# The electron affinity, ionisation energy and band gap of films with (11-20) faces that contain phosphorus

For 8 films with (11-20) faces that contain phosphorus we have calculated the electron affinity, ionisation energy and band gap with LDA, using CP2K 2026.2, and the results are collected in the following table. All crystal structures were first relaxed with a different method, namely r2SCAN, and then used in these calculations.

| crystal | crystal structure | film | electron affinity (eV) | ionisation energy (eV) | band gap (eV) |
|---|---|---|---|---|---|
| Mg2PCl(11-20) | P-6m2 | 9.0 Å | 3.812 | 5.223 | 1.4 |
| AlGaAsP(11-20) | P3m1 | 7.9 Å | 3.902 | 5.532 | 1.6 |
| AlGa2In2P5(11-20) | R3m | 4.0 Å | 3.934 | 5.814 | 1.9 |
| GaAlP2(11-20) | P3m1 | 3.8 Å | 4.023 | 6.013 | 2.0 |
| Al2InBP4(11-20) | P3m1 | 9.4 Å | 4.246 | 5.154 | 0.9 |
| InBP2(11-20) | P3m1 | 7.2 Å | 4.450 | 5.068 | 0.6 |
| In3P2N(11-20) | P3m1 | 5.9 Å | 4.756 | 5.218 | 0.5 |
| Ga5Sb2As2P(11-20) | R3m | 6.2 Å | 4.837 | 5.066 | 0.2 |

- The highest ionisation energy in the table belongs to GaAlP2(11-20) (6.013 eV), the lowest to Ga5Sb2As2P(11-20) (5.066 eV).
- The ionisation energy tends to follow the band gap. Crystals whose band gap is larger mostly show a higher ionisation energy, though not in every case.
- Exceptions exist, and Al2InBP4(11-20) and In3P2N(11-20) provide one. Although Al2InBP4(11-20) has the larger band gap of the two, 0.9 eV against 0.5 eV, its ionisation energy of 5.154 eV is lower than that of In3P2N(11-20), 5.218 eV.
- Among the 4 crystals that contain aluminium, the mean ionisation energy is 5.628 eV. The remaining crystals have a mean of 5.144 eV.